### Effective electron mass and volume per atom of crystals that contain silicon

This table gathers 9 crystals that contain silicon and gives the effective electron mass and volume per atom of each, as PBE predicts them in SIESTA 5.4.2.

```
crystal	structure	electron mass (mₑ)	volume per atom (Å³)
SiSn3C4	P-43m	0.869	15.007
SnSiO4	F-43m	0.457	23.349
SiGe5N8	R-3m	0.187	10.186
Si3N4	Fd-3m	0.387	8.512
HfSiC2	P3m1	0.598	13.379
SiO2	P6_322	3.008	15.576
ZnSi2SnO7	C2	0.373	11.747
MgSi2Ge2Sn3N8	P1	0.693	13.470
SiGe2SnO8	P2	0.197	9.998
```

Where the volume per atom is larger, the effective electron mass tends to be larger too. With a volume per atom of 23.349 Å³, SnSiO4 outranks SiSn3C4 at 15.007 Å³. Its effective electron mass, however, comes out smaller: 0.457 mₑ for SnSiO4 against 0.869 mₑ for SiSn3C4. No crystal here has a volume per atom above that of SnSiO4, 23.349 Å³, and none falls below that of Si3N4, 8.512 Å³.

These calculations do not show whether all of these crystals can actually be made, and some of them exist only on paper.